### Minimum direct gaps for a set of crystals that contain boron

Listed below are the calculated minimum direct gaps of 6 crystals that contain boron. The calculations were done with rSCAN in VASP 6.6.1. Before these calculations, the structures were relaxed with a different method, r2SCAN+rVV10. The column with the mean atomic mass contains no calculated values. These follow from the formula of each crystal.

| crystal | structure | mean atomic mass (u) | minimum direct gap (eV) |
|---|---|---|---|
| AlBN2 | Aem2 | 16.45 | 3.9 |
| AlBN2 | P-6m2 | 16.45 | 2.9 |
| AlBN2 | P-3m1 | 16.45 | 2.6 |
| GaBN2 | P-6m2 | 27.14 | 2.1 |
| GaBP2 | P-6m2 | 35.62 | 0.9 |
| GaBAs2 | P-6m2 | 57.59 | 0.8 |

Of all entries, AlBN2 (Aem2) shows the largest minimum direct gap, at 3.9 eV, while GaBAs2 shows the smallest minimum direct gap, at 0.8 eV. In most cases, a larger minimum direct gap goes together with a lower mean atomic mass.